# Crystals that contain gallium: band gaps

Listed below are the band gaps of 8 crystals that contain gallium, as calculated with r2SCAN in VASP. For the crystal structures, a prior relaxation with PBE was used. Unlike the other columns, the mean atomic mass was not calculated but taken from the formula.

| crystal | band gap (eV) | mean atomic mass (u) |
|---|---|---|
| Cs2GaTlCl3F3 (R3m) | 1.492 | 70.3 |
| Ga3AlN4 (P3m1) | 2.574 | 36.5 |
| Ga2InSbN4 (P-42m) | 0.000 | 54.0 |
| ScGaO3 (Pnma) | 4.770 | 32.5 |
| Mn2GaAu (P4/mmm) | 0.000 | 94.1 |
| Al6GaAs7 (R3m) | 1.635 | 54.0 |
| AlGa2InSb4 (Pm) | 0.000 | 96.0 |
| AlGa2InP4 (Cm) | 1.567 | 50.6 |

Sorting by mean atomic mass brings out a trend: the band gap is mostly smaller where the mean atomic mass is higher, even if not in every case. For Cs2GaTlCl3F3 and Ga2InSbN4 the tendency is reversed: mean atomic mass 70.3 u against 54.0 u, band gap 1.492 eV against 0.000 eV, so Cs2GaTlCl3F3 has the higher mean atomic mass but the larger band gap. Averaged over the 3 crystals that contain indium, the band gap is 0.522 eV, against 2.094 eV for the rest.